## Bulk moduli of crystals of space group Cm

Take 15 crystals of space group Cm. Their bulk moduli, as listed below, were obtained from PET-OMAD-S calculations in UPET. One column is different. The mean atomic mass comes from the formula, not from the calculations. A word of caution. Some of these crystals exist only on paper. Calculations of this kind cannot tell whether they can be made.

| crystal | bulk modulus (GPa) | mean atomic mass (u) |
|---|---|---|
| Al8AsP7 | 72.5 | 31.7 |
| Ba2Li2Cd3Sn3 | 33.8 | 98.2 |
| Mg4ZnHgSe2S4 | 55.0 | 54.1 |
| AlGaSeS2 | 67.6 | 48.0 |
| Al5SbAs3P | 65.8 | 51.2 |
| Al5GaInAs6P | 66.6 | 57.1 |
| Zn2TeSe | 54.8 | 84.3 |
| Al6As2PN3 | 111.2 | 32.1 |
| AlBN2 | 255.2 | 16.5 |
| AlInB3N5 | 258.0 | 24.4 |
| AlB5P6 | 141.8 | 22.2 |
| Be3Cd5Te8 | 44.7 | 100.6 |
| Si2Ge3SnC6 | 177.9 | 38.7 |
| Al3GaSbAs3 | 61.7 | 62.1 |
| Sc2Al3InN6 | 195.6 | 30.8 |

AlInB3N5 has the highest bulk modulus here, 258.0 GPa. Ba2Li2Cd3Sn3 has the lowest, 33.8 GPa. Put the mean atomic mass next to the bulk modulus. Where the mean atomic mass is higher, the bulk modulus is mostly lower. Compare Si2Ge3SnC6 with Al8AsP7. The mean atomic mass is 38.7 u for Si2Ge3SnC6 and 31.7 u for Al8AsP7. The bulk modulus is 177.9 GPa for Si2Ge3SnC6 and 72.5 GPa for Al8AsP7. So here the trend breaks, since the bulk modulus of Si2Ge3SnC6 is higher. Sc2Al3InN6 and AlB5P6 are another case. Compare the mean atomic mass first: 30.8 u for Sc2Al3InN6 and 22.2 u for AlB5P6. So Sc2Al3InN6 has the higher mean atomic mass. Now the bulk modulus: 195.6 GPa for Sc2Al3InN6 and 141.8 GPa for AlB5P6. So the bulk modulus of Sc2Al3InN6 is higher, which goes against the tendency. Group the crystals. The 3 that contain boron have a mean bulk modulus of 218.3 GPa. The remaining ones have a mean of 83.9 GPa.